### Calculated minimum direct gaps of crystals that contain hafnium

The table lists the minimum direct gaps of 8 crystals that contain hafnium, calculated with LDA in Quantum ESPRESSO 7.5. The geometries used here come from relaxations with r2SCAN. The mean atomic mass column is obtained from the formula, not from the calculations.

```
crystal    structure  mean atomic mass (u)  minimum direct gap (eV)
HfSe2         Pca2_1                 112.1                     1.07
HfO2          Pca2_1                  70.2                     4.60
HfTiO4          P2/c                  48.4                     3.26
HfTiSe4       P2_1/m                  90.4                     0.23
Zr2HfSiO8       Immm                  43.1                     2.42
CaHfAl2O6     P4/mmm                  36.9                     2.85
MgHfAl2O6     P4/mmm                  35.3                     2.96
BaCaHf2O6       Amm2                  63.0                     3.98
```

In this table the mean atomic mass and the minimum direct gap show no clear relation. The largest minimum direct gap belongs to HfO2 (4.60 eV) and the smallest to HfTiSe4 (0.23 eV). Calculations of this kind do not show whether all of these crystals can be made, and some exist only on paper.